This log entry collects the Fermi velocity and mean nearest-neighbour distance of 8 crystals of the Cu3Au type, calculated at the r2SCAN level in VASP.

\begin{tabular}{lrr}
\hline
crystal & mean Fermi velocity (×10⁵ m/s) & mean nearest-neighbour distance (Å) \\
\hline
Sc3Zn & 1.977 & 3.108 \\
HfCo3 & 2.598 & 2.614 \\
AlCo3 & 3.205 & 2.534 \\
YZr3 & 3.475 & 3.287 \\
ZrHg3 & 3.974 & 3.124 \\
ZrCd3 & 4.221 & 3.103 \\
K3Sr & 5.753 & 4.637 \\
CaHg3 & 8.766 & 3.293 \\
\hline
\end{tabular}

On the whole, mean nearest-neighbour distance and Fermi velocity rise together. Where the mean nearest-neighbour distance is larger, the Fermi velocity is mostly higher too. Not every pair follows the tendency. The mean nearest-neighbour distance of Sc3Zn is larger than that of AlCo3 (3.108 Å versus 2.534 Å), while its Fermi velocity of 1.977 ×10⁵ m/s is lower than the 3.205 ×10⁵ m/s of AlCo3. Of all entries, K3Sr comes out with the largest mean nearest-neighbour distance (4.637 Å) and AlCo3 with the smallest mean nearest-neighbour distance (2.534 Å).